**Calculated density and band gap of crystals of space group R-3 that contain gold**

For 12 crystals of space group R-3 that contain gold, the density and band gap were calculated with PBEsol, using VASP, and are collected in the table below.

| crystal | density (g/cm³) | band gap (eV) |
|---|---|---|
| K6InAuS4 | 2.8 | 0.77 |
| Na6InAuS4 | 3.2 | 0.93 |
| KAuC2N2 | 3.7 | 2.41 |
| Li6InAuS4 | 3.7 | 1.30 |
| CsAuC2N2 | 3.7 | 3.40 |
| LiAuF6 | 5.3 | 2.03 |
| InCu6AuS4 | 7.1 | 0.00 |
| Ba3Au2 | 7.3 | 0.00 |
| InAg6AuS4 | 7.7 | 0.53 |
| VAuO3 | 8.3 | 0.44 |
| Ni5AuSn6 | 9.4 | 0.00 |
| Ag6Au | 12.0 | 0.00 |

Of the crystals in the table, Ag6Au has the highest density (12.0 g/cm³) and K6InAuS4 has the lowest density (2.8 g/cm³). As a tendency, a larger band gap goes with a lower density. A few crystals may depart from it. An exception can be seen in KAuC2N2 and K6InAuS4. With a band gap of 2.41 eV against 0.77 eV, KAuC2N2 has the larger band gap, and still its density is higher: 3.7 g/cm³ against 2.8 g/cm³ for K6InAuS4.